# Computed band gap, mean nearest-neighbour distance and effective hole mass for sheets that contain sulfur

Here are 9 sheets that contain sulfur. Their band gap, mean nearest-neighbour distance and effective hole mass were calculated with PBEsol in GPAW 26.7.0.

| crystal | band gap (eV) | mean nearest-neighbour distance (Å) | hole mass (mₑ) |
|---|---|---|---|
| Pt3SnS8 | 1.27 | 2.397 | 0.63 |
| WMo3Se6S2 | 1.55 | 2.455 | 0.59 |
| Sn4SeS7 | 1.34 | 2.579 | 0.47 |
| ScGeBiS4 | 1.15 | 2.622 | 0.45 |
| HfSn2S6 | 0.97 | 2.564 | 0.40 |
| Ge4SeS7 | 0.45 | 2.414 | 0.35 |
| Zr2TiSnS8 | 0.63 | 2.486 | 0.33 |
| Hf4SeS7 | 0.92 | 2.540 | 0.23 |
| Hf3TeSeS4 | 0.61 | 2.579 | 0.22 |

Where the effective hole mass is larger, the band gap is mostly larger as well. Compare Ge4SeS7 and Hf4SeS7: the effective hole mass of Ge4SeS7 is larger (0.35 mₑ against 0.23 mₑ), while its band gap is smaller (0.45 eV against 0.92 eV).

The effective hole mass ranges from 0.22 mₑ for Hf3TeSeS4 to 0.63 mₑ for Pt3SnS8. Mean effective hole mass: 0.28 mₑ for the 3 crystals that contain hafnium, 0.47 mₑ for the others.